Calculations with LDA, performed in VASP 6.6.1, provide the elastic constant C11 and volume per atom of 8 crystals of two elements, which are shown in the table.

| crystal | C11 (GPa) | volume per atom (Å³) |
|---|---|---|
| HgSn2 (fluorite) | 69.06 | 27.40 |
| CaLi2 (cubic Laves) | 26.99 | 25.58 |
| CaPd (CsCl type) | 85.26 | 19.98 |
| ScAs (rock salt) | 228.34 | 19.31 |
| YAl3 (Cu3Au type) | 172.13 | 18.39 |
| CdAg (CsCl type) | 116.62 | 17.49 |
| AlP (NiAs type) | 182.35 | 15.67 |
| BP (zinc blende) | 355.92 | 11.38 |

The elastic constant C11 and the volume per atom tend to move in opposite directions: most crystals with a higher elastic constant C11 have a smaller volume per atom. A case that does not fit is that of ScAs and CdAg. The elastic constant C11 is 228.34 GPa for ScAs and 116.62 GPa for CdAg, and the volume per atom is 19.31 Å³ and 17.49 Å³, so the crystal with the higher elastic constant C11 here has the larger volume per atom. Of all the entries, CaLi2 shows the lowest elastic constant C11 and BP the highest, with values of 26.99 GPa and 355.92 GPa respectively.